# Calculated values of electron mean free path at 300 K and mean nearest-neighbour distance across crystals of space group Fm-3m that contain platinum

The table below collects the electron mean free path at 300 K and mean nearest-neighbour distance for 6 crystals of space group Fm-3m that contain platinum. Every value comes from an r2SCAN calculation carried out in the unnamed plane-wave code.

| crystal | electron mean free path at 300 K (nm) | mean nearest-neighbour distance (Å) |
|---|---|---|
| Pt7Sb | 2.3 | 2.82 |
| Pt7Sn | 3.4 | 2.82 |
| AlPt7 | 4.4 | 2.77 |
| InPt7 | 4.9 | 2.81 |
| LiPt7 | 6.0 | 2.76 |
| Al7Pt | 9.0 | 2.79 |

In general, the mean nearest-neighbour distance runs against the electron mean free path at 300 K: where the electron mean free path at 300 K is longer, the mean nearest-neighbour distance is usually smaller. An example that runs the other way is InPt7, whose electron mean free path at 300 K of 4.9 nm is longer than the 4.4 nm of AlPt7, while its mean nearest-neighbour distance, 2.81 Å, is larger than the 2.77 Å found for AlPt7.